### Summary of lattice parameter c, minimum direct gap and density for crystals of space group P-31m

The following table contains calculated values of the lattice parameter c, minimum direct gap and density for 6 crystals of space group P-31m. The calculations were performed in VASP with revTPSS.

```json
[
  {"crystal": "CaSb2O6", "c (Å)": 5.0867, "minimum direct gap (eV)": 3.36, "density (g/cm³)": 5.136},
  {"crystal": "SrSb2O6", "c (Å)": 5.4523, "minimum direct gap (eV)": 3.42, "density (g/cm³)": 5.319},
  {"crystal": "BaSb2O6", "c (Å)": 5.8300, "minimum direct gap (eV)": 3.37, "density (g/cm³)": 5.486},
  {"crystal": "PbAs2O6", "c (Å)": 5.4916, "minimum direct gap (eV)": 2.71, "density (g/cm³)": 6.504},
  {"crystal": "PbSb2O6", "c (Å)": 5.3903, "minimum direct gap (eV)": 2.44, "density (g/cm³)": 6.827},
  {"crystal": "HgAs2O6", "c (Å)": 5.0815, "minimum direct gap (eV)": 1.51, "density (g/cm³)": 6.971}
]
```

The data indicate that density and minimum direct gap tend to move in opposite directions. A higher density is mostly accompanied by a smaller minimum direct gap. This does not hold for SrSb2O6 and CaSb2O6. The density is 5.319 g/cm³ for SrSb2O6 and 5.136 g/cm³ for CaSb2O6, whereas the minimum direct gap is 3.42 eV for SrSb2O6 and 3.36 eV for CaSb2O6, so that the minimum direct gap of SrSb2O6 is larger. Going down the group for the one changing element, the minimum direct gap varies without a consistent direction: CaSb2O6 3.36 eV, SrSb2O6 3.42 eV, BaSb2O6 3.37 eV.